Crystals with the zinc-blende structure: lattice parameter a and band gap

For 12 crystals with the zinc-blende structure, the table gives lattice parameter a and band gap. The values come from MS2 calculations run in GPAW 26.7.0.

```
crystal  a (Å)  band gap (eV)
BeTe     5.623            2.3
GePb     6.292            0.0
SnC      5.036            0.8
CuCl     5.375            0.7
AgTe     6.189            0.0
SiSn     6.006            0.9
CsCl     7.757            4.9
ZnSe     5.654            1.7
HgSe     6.166            0.0
SiC      4.364            1.7
BP       4.528            1.7
TiC      4.719            0.6
```

Sorting the table by lattice parameter a leaves the band gap without any clear pattern.